## Computed change in volume per atom and distance to the site's neighbours of selected point defects in crystals that contain mercury

For 9 point defects in crystals that contain mercury, the change in volume per atom and distance to the site's neighbours were computed with PBE, using the unnamed code. The results are given in the table.

```
crystal,crystal structure,defect,change in volume (%),mean distance to neighbours (Å)
Mn2HgSn,Pmmm,"Al-doped, cell of 32 atoms",-1.70,2.856
Cd5Hg2Te6Se,Imm2,"Sb-doped, cell of 28 atoms",-0.23,2.789
HgZnTe2,P-4m2,12.5% Bi,0.61,2.786
AlInHgSe2S2,C2,"Sb-doped, cell of 35 atoms",1.93,2.753
Ca2CdHgS4,P3m1,"P-doped, cell of 32 atoms",0.32,2.679
ZnCd2HgSe4,Cm,"Ag-doped, cell of 32 atoms",-0.88,2.653
Hg2SnSe4,I-4,10% Li,-1.56,2.619
Cu2HgSnSe4,I-42m,12.5% Mn,1.61,2.526
Mg3ZnHg2S6,P3m1,"Li-doped, cell of 36 atoms",-1.77,2.424
```

Sb-doped AlInHgSe2S2 has the largest change in volume per atom in the table (1.93 %), and Li-doped Mg3ZnHg2S6 the smallest (-1.77 %). We see no clear trend connecting the change in volume per atom to the distance to the site's neighbours here.